Consider the 9 crystals of space group P4/mmm that contain iridium in the table below, whose volume per atom and density have been obtained from r2SCAN calculations run in VASP 6.6.1.

```
crystal	volume per atom (Å³)	density (g/cm³)
RhIr	14.016	17.48
MnIr	13.767	14.91
Ga2CoIr	13.022	12.45
Al6CoPtIr4	13.287	12.34
IrRuSi2	12.856	11.28
Cu7Ir	11.907	11.10
Al3Co2Ir	12.072	8.96
La2In8Ir	25.295	8.29
NiIrSi4	14.123	7.12
```

No clear connection between the volume per atom and the density can be read from these values. We recall that density equals mean atomic mass over volume per atom. For a mass in u and a volume in Å³, a factor of 1.6605 turns this into a density in g/cm³. The crystals RhIr and NiIrSi4 have nearly the same volume per atom, 14.016 Å³ and 14.123 Å³, yet their density differs clearly: 17.48 g/cm³ against 7.12 g/cm³.